Point defects in crystals that contain gallium compared by change in volume per atom, distance to the site's neighbours and maximum gap near the Fermi level

This table contains calculated values of change in volume per atom, distance to the site's neighbours and maximum gap near the Fermi level for 10 point defects in crystals that contain gallium. All calculations were done in GPAW using PBEsol.

| crystal | crystal structure | defect | change in volume (%) | mean distance to neighbours (Å) | max. gap near the Fermi level (eV) |
|---|---|---|---|---|---|
| LiGaSe2 | Pna2_1 | I-doped, cell of 32 atoms | 3.0 | 2.80 | 1.8 |
| AlGaAg2Se4 | I-4 | Sn-doped, cell of 32 atoms | 2.5 | 2.68 | 0.2 |
| Al2GaAs3 | P3m1 | Hg-doped, cell of 24 atoms | 1.4 | 2.60 | 0.7 |
| GaInS3 | R32 | 12.5% Ge | 0.8 | 2.52 | 0.3 |
| KGaF4 | I-4m2 | Zn-doped, cell of 30 atoms | 0.6 | 1.83 | 4.2 |
| AlGa2As3 | Cm | 8.33% S | 0.2 | 2.48 | 0.4 |
| Al3Ga2InAs6 | Pm | Si-doped, cell of 24 atoms | 0.0 | 2.44 | 0.4 |
| Ga3AlAs4 | Amm2 | 4.17% Ge | 0.0 | 2.43 | 0.6 |
| Ga2CdSe4 | I-4 | Au-doped, cell of 35 atoms | -0.5 | 2.56 | 1.0 |
| Ga6SbAs5 | P31m | Be-doped, cell of 36 atoms | -1.7 | 2.30 | 0.3 |

The distance to the site's neighbours ranges from 1.83 Å for Zn-doped KGaF4 to 2.80 Å for I-doped LiGaSe2. A larger distance to the site's neighbours usually goes together with a larger change in volume per atom in this table.

This does not hold for Au-doped Ga2CdSe4 and Zn-doped KGaF4: Au-doped Ga2CdSe4 has the larger distance to the site's neighbours of the two, 2.56 Å compared with 1.83 Å, while its change in volume per atom of -0.5 % is smaller than the 0.6 % of Zn-doped KGaF4. Separating the 3 crystals that contain selenium from the others gives mean distances to the site's neighbours of 2.68 Å and 2.37 Å, respectively.